### Layer spacing, energy above the bulk and mean nearest-neighbour distance in a set of sheets that contain iodine

Below are the layer spacing, energy above the bulk and mean nearest-neighbour distance of 7 sheets that contain iodine. We calculated them with vdW-DF-cx, using SIESTA 5.4.2.

```
crystal  layer spacing (Å)  energy above the bulk (J/m²)  mean nearest-neighbour distance (Å)
La2TeI2             10.873                          0.28                                 3.20
LaI3                 6.978                          0.21                                 3.17
PbIBr                6.695                          0.26                                 3.12
PbIF                 8.806                          0.33                                 2.84
LaIO                 8.972                          0.30                                 2.75
Hg2PI                7.585                          0.37                                 2.61
TaIN                11.364                          0.49                                 2.37
```

Here energy above the bulk and mean nearest-neighbour distance mostly move in opposite directions. A higher energy above the bulk usually comes with a smaller mean nearest-neighbour distance. La2TeI2 and LaI3 break the pattern. With 0.28 J/m² against 0.21 J/m², La2TeI2 has the higher energy above the bulk. Its mean nearest-neighbour distance of 3.20 Å is larger than the 3.17 Å of LaI3.